This entry collects the density, shear modulus and elastic constant C11 of 13 crystals of space group P4mm that contain iridium. The values are results of PBEsol calculations performed with VASP.

```
crystal    density (g/cm³)  shear modulus (GPa)  C11 (GPa)
CuPtIrRu            16.962                  148      555.4
NbPtIrRu            16.164                  118      528.0
CuAgIrRu            13.862                  105      414.4
IrRuSiGe            12.198                   62      412.9
TaAlCoIr            14.079                  115      399.5
Al3PtRhIr           11.578                   89      371.5
Al3NiIrRu            9.372                  120      346.8
AlCuIrRu            12.258                  100      345.0
TiAlIrRu            11.078                  104      320.9
Al3NiRhIr            9.414                   90      307.5
ZnIrRuSn            13.329                   87      302.8
Al3NiPtIr           11.083                   76      287.9
Al3NiAgIr            8.884                   69      274.8
```

In general, a higher density is accompanied by a higher elastic constant C11, though the relation is not strict. An exception is found in ZnIrRuSn and Al3NiIrRu. The density of ZnIrRuSn is higher (13.329 g/cm³ against 9.372 g/cm³), but its elastic constant C11, at 302.8 GPa, is lower than that of Al3NiIrRu, at 346.8 GPa.

Of the crystals listed, 4 contain nickel. Their mean density is 9.688 g/cm³, compared with 13.501 g/cm³ for the others. The values of density lie between 8.884 g/cm³, found for Al3NiAgIr, and 16.962 g/cm³, found for CuPtIrRu.